Crystals of four elements: density and minimum direct gap

The table lists density and minimum direct gap for 12 crystals of four elements. All values were calculated with r2SCAN in the unnamed plane-wave code. Not every crystal listed is known to be makeable. Calculations of this kind cannot decide that, and some exist only on paper.

\begin{tabular}{lrr}
\hline
crystal & density (g/cm³) & minimum direct gap (eV) \\
\hline
Ba2LaNbO6 (C2/m) & 6.2 & 3.710 \\
AlInBP3 (Cm) & 3.6 & 1.016 \\
AlGaSbP (Pmm2) & 4.2 & 0.729 \\
Ba4Zr5PbO15 (Cmmm) & 6.5 & 3.945 \\
YSc2Ga2N5 (R3m) & 5.8 & 1.822 \\
AlGaCu2O4 (R-3m) & 5.7 & 2.647 \\
CuPbAsO4 (P-1) & 6.3 & 2.315 \\
Al2In2SbAs3 (Pm) & 4.8 & 0.841 \\
AlGa2In3Sb6 (C222) & 5.4 & 0.310 \\
NaLaTa2O7 (I-4m2) & 6.5 & 3.100 \\
MgZnSn2O6 (R3) & 6.2 & 2.838 \\
LiLaTiO4 (P4/nmm) & 5.0 & 2.933 \\
\hline
\end{tabular}

The mean density is 4.7 g/cm³ among the 5 crystals that contain aluminium and 6.1 g/cm³ among the others. Crystals with a larger minimum direct gap mostly have a higher density as well. The trend does not hold for AlInBP3 and AlGa2In3Sb6. Although the minimum direct gap of AlInBP3 is larger (1.016 eV versus 0.310 eV), its density is lower (3.6 g/cm³ versus 5.4 g/cm³).